# Calculated band gaps for crystals of three elements

We use SIESTA to calculate, with RPBE, the band gaps of 9 crystals of three elements. The table collects the results. The structures come from an earlier relaxation with PBEsol. Unlike the other columns, the mean atomic mass is not a calculated result but follows from the formula.

```
crystal,structure,band gap (eV),mean atomic mass (u)
TaNbC2,P-3m1,0.00,74.47
Ta2CoO6,P4_2/mnm,0.41,57.43
Al5InN6,P31m,3.30,27.81
HfTiSi2,Pmn2_1,0.00,70.63
InAlN2,P3m1,1.17,42.45
Al2SiO5,C2/c,5.82,20.26
Fe3Co2Ni7,P-4m2,0.00,58.02
Co3IrSi8,C2/m,0.00,49.47
ScPO4,I4_1/amd,4.61,23.32
```

Where the mean atomic mass is higher, the band gap tends to be smaller. Compare Ta2CoO6 and Co3IrSi8. The mean atomic mass of Ta2CoO6 is higher, 57.43 u against 49.47 u, but its band gap is larger: 0.41 eV against 0.00 eV. The mean band gap comes to 3.61 eV for the 3 crystals that contain oxygen, against 0.74 eV for the rest.